This table holds calculated values of the minimum direct gap and effective hole mass for 7 crystals of two elements. All calculations used LAK and were run in VASP.

```
crystal	structure	minimum direct gap (eV)	hole mass (mₑ)
MgF2	rutile	7.99	2.9
HfO2	rutile	4.60	2.0
NaBr	rock salt	5.33	1.0
ZnS	P6_3mc	3.03	0.5
GeC7	P-43m	3.08	0.3
Si9Sn	I-4m2	0.80	0.2
AlSb	zinc blende	1.91	0.2
```

The largest minimum direct gap belongs to MgF2, at 7.99 eV. The smallest belongs to Si9Sn, at 0.80 eV. The minimum direct gap and the effective hole mass broadly follow each other in this table: where one is larger, the other is mostly larger. An example that does not fit is NaBr, whose minimum direct gap (5.33 eV) is larger than that of HfO2 (4.60 eV), although its effective hole mass (1.0 mₑ) is smaller than that of HfO2 (2.0 mₑ).